The table lists work function and density of states near the Fermi level for 11 films with (001) faces, calculated with PBE+rVV10L in VASP 6.6.1. Before the calculations, each structure was relaxed using PBEsol.

```
crystal,crystal structure,film,work function (eV),DOS within 0.2 eV of the Fermi level (states/eV per atom)
ZrN(001),rock salt,15.9 Å,2.4,0.34
Li4RhH4(001),I4/m,6.1 Å,3.2,0.17
LaC2(001),I4/mmm,13.1 Å,4.1,0.34
ZrSi2(001),Cmcm,11.0 Å,4.3,0.28
MoGe2(001),I4/mmm,12.3 Å,4.4,0.63
W(001),–,"8 Å, W at the surface",4.4,0.82
SrRuO3(001),Pnma,11.1 Å,4.5,0.94
Ni4PtSi5(001),–,"14 Å, Pt at the surface",4.7,0.33
Co2P(001),Pnma,13.1 Å,4.9,1.20
PtMo(001),Pmma,19.7 Å,5.2,0.80
Ir(001),fcc,13.4 Å,5.7,1.08
```

The density of states near the Fermi level is highest for Co2P(001) at 1.20 states/eV per atom and lowest for Li4RhH4(001) at 0.17 states/eV per atom. As a rule, the entries with higher densities of states near the Fermi level also show larger work functions. The trend breaks for ZrN(001) and ZrSi2(001). Although the density of states near the Fermi level of ZrN(001) is higher, at 0.34 states/eV per atom against 0.28 states/eV per atom, its work function of 2.4 eV is smaller than the 4.3 eV of ZrSi2(001).